## Effective electron mass and electron affinity for sheets that contain oxygen

Here we look at 10 sheets that contain oxygen. Their effective electron mass and electron affinity were calculated with r2SCAN+rVV10, using VASP, and are collected in the table.

```
crystal          form  electron mass (mₑ)  electron affinity (eV)
NiH2O2       2 layers                0.72                   0.919
CrH2O2   single layer                0.68                   1.797
B2O3         3 layers                0.58                   1.915
CdH2O2       4 layers                0.31                   2.143
HfSnO3       2 layers                0.87                   2.526
GeO          5 layers                0.32                   3.874
Tl2O         4 layers                0.33                   3.949
Hg2MoO4  single layer                0.51                   4.616
CrClO    single layer                1.16                   4.922
MoO3         3 layers                0.68                   6.615
```

The largest electron affinity in the table is that of MoO3, at 6.615 eV. At the other end stands NiH2O2, with 0.919 eV. For this set, the effective electron mass and the electron affinity appear to be unrelated. Of the crystals in the table, 3 contain hydrogen. Their mean electron affinity is 1.620 eV, compared with 4.060 eV for all the others.